Using MACE-MPA-0 in MACE, we computed the Poisson's ratio, Debye temperature and density of 8 crystals of space group Amm2. The table summarizes what came out.

```
crystal    Poisson's ratio  elastic Debye temperature (K)  density (g/cm³)
Ag3Ru3Mo2            0.359                         280.23             10.8
CoRh                 0.307                         429.64             10.5
Co7Rh                0.301                         469.50              9.4
Ga2FeAg              0.375                         230.28              8.2
KHf2AlO6             0.314                         292.25              4.7
Ti3Al8Mo             0.278                         546.22              4.0
CaZrSi2              0.213                         465.95              3.9
Li8SiGeO8            0.253                         681.97              2.7
```

The highest density in the table belongs to Ag3Ru3Mo2, and the lowest density belongs to Li8SiGeO8. In most rows, a higher Poisson's ratio is paired with a higher density. Treat this as a tendency, not a rule. Ga2FeAg and CoRh go against this tendency. The Poisson's ratio of Ga2FeAg (0.375) is higher than that of CoRh (0.307), yet its density (8.2 g/cm³) is lower than the density of CoRh (10.5 g/cm³).